### The electron mean free path at 300 K and maximum zone-centre phonon frequency without LO shift of crystals that contain niobium

Calculations with PBEsol in the unnamed plane-wave code give the electron mean free path at 300 K and maximum zone-centre phonon frequency without LO shift of the 7 crystals that contain niobium collected in the table.

| crystal | structure | electron mean free path at 300 K (nm) | max. phonon at Γ, no LO shift (cm⁻¹) |
|---|---|---|---|
| Nb7V | I4/mmm | 1.98 | 229 |
| NbCo2Mo | Cmmm | 4.81 | 283 |
| TiNbSi4 | Amm2 | 5.34 | 455 |
| Nb3CN2 | Amm2 | 8.86 | 725 |
| Ta2NbMo3 | P4/mmm | 16.04 | 256 |
| Nb3W5 | Im-3m | 22.57 | 264 |
| NbGa3 | I4/mmm | 25.39 | 250 |

The electron mean free path at 300 K ranges from 1.98 nm for Nb7V to 25.39 nm for NbGa3. Ordering the crystals by maximum zone-centre phonon frequency without LO shift does not bring any evident order to their electron mean free path at 300 K.